All entries are calculated values: the surface energy and density of states near the Fermi level of 10 films with (100) faces that contain silicon, computed with r2SCAN using the unnamed code.

| crystal | crystal structure | film | surface energy (J/m²) | DOS within 0.2 eV of the Fermi level (states/eV per atom) |
|---|---|---|---|---|
| Zr3Si(100) | P4_2/n | 10.9 Å | 1.95 | 1.020 |
| LuRu2Si2(100) | I4/mmm | 4.2 Å | 2.37 | 0.951 |
| Ru2Si(100) | Pnma | 7.9 Å | 2.61 | 0.706 |
| ThOs2Si2(100) | I4/mmm | 8.4 Å | 2.38 | 0.631 |
| Y2AlSi2(100) | Immm | 10.2 Å | 1.49 | 0.595 |
| ZrTiSi2Ge2(100) | C2 | 8.7 Å | 1.47 | 0.416 |
| TiTaSi4(100) | Amm2 | 7.1 Å | 1.88 | 0.405 |
| Ni2SiGe(100) | P2_1 | 4.5 Å | 0.72 | 0.382 |
| NiPdSi2(100) | Pmn2_1 | 11.9 Å | 1.63 | 0.368 |
| NiSi2(100) | I4/mcm | 5.5 Å | 1.16 | 0.278 |

Surface energy and density of states near the Fermi level are positively correlated in this set: crystals whose surface energy is higher mostly have a higher density of states near the Fermi level. One exception concerns Ru2Si(100) and Zr3Si(100). The surface energy is higher for Ru2Si(100) (2.61 J/m²) than for Zr3Si(100) (1.95 J/m²), whereas the density of states near the Fermi level is lower for Ru2Si(100) (0.706 states/eV per atom) than for Zr3Si(100) (1.020 states/eV per atom). No crystal in the table exceeds the surface energy of Ru2Si(100) (2.61 J/m²), and none falls below that of Ni2SiGe(100) (0.72 J/m²).